Listed below are formation energy, mean nearest-neighbour distance and density of 7 crystals that contain arsenic. All values were calculated with PET-OMat-S using UPET.

| crystal | formation energy (eV/atom) | mean nearest-neighbour distance (Å) | density (g/cm³) |
|---|---|---|---|
| TaNbAs4 (P2/m) | -0.45 | 2.639 | 8.60 |
| NbAsSe4 (Cmmm) | -0.23 | 2.600 | 5.28 |
| In3Sb2As (P3m1) | -0.14 | 2.774 | 5.36 |
| Ga2In3As5 (R3m) | -0.25 | 2.567 | 5.21 |
| Sr3As4 (Fdd2) | -0.94 | 2.802 | 4.55 |
| V2AsP (Amm2) | -0.63 | 2.413 | 6.01 |
| AlInSbAs (P222_1) | -0.21 | 2.617 | 4.74 |

No clear link between formation energy and mean nearest-neighbour distance appears here. Averaged over the 3 crystals that contain indium, the formation energy is -0.20 eV/atom, against -0.56 eV/atom for the rest. At the ends of the formation energy range stand Sr3As4, with -0.94 eV/atom, and In3Sb2As, with -0.14 eV/atom.